The following table gives calculated values for 10 crystals of space group I4/mcm. The Poisson's ratio, formation energy, elastic constant C12 and lattice parameter a were computed with PBEsol, and all runs were performed with GPAW 26.7.0.

| crystal | Poisson's ratio | formation energy (eV/atom) | C12 (GPa) | a (Å) |
|---|---|---|---|---|
| CsInSe2 | 0.27 | −0.903 | 9.87 | 8.531 |
| InTe | 0.24 | −0.248 | 10.96 | 8.303 |
| KInSe2 | 0.25 | −0.891 | 12.15 | 8.001 |
| AlTlSe2 | 0.28 | −0.700 | 20.44 | 7.981 |
| GaTlSe2 | 0.29 | −0.532 | 20.76 | 7.946 |
| NaGaTe2 | 0.32 | −0.574 | 27.29 | 8.093 |
| NaAlTe2 | 0.34 | −0.648 | 27.34 | 8.108 |
| NaGaSe2 | 0.29 | −0.836 | 30.03 | 7.525 |
| NaGaS2 | 0.28 | −0.949 | 31.65 | 7.182 |
| CuIr2 | 0.41 | 0.448 | 257.57 | 6.113 |

A higher elastic constant C12 is, for the most part, accompanied by a smaller lattice parameter a. The comparison of NaAlTe2 with AlTlSe2 runs against this tendency. Although the elastic constant C12 of NaAlTe2 is higher, at 27.34 GPa compared with 20.44 GPa, its lattice parameter a of 8.108 Å is larger than the 7.981 Å of AlTlSe2. Of the crystals in the table, CuIr2 has the highest elastic constant C12, at 257.57 GPa, and CsInSe2 the lowest, at 9.87 GPa.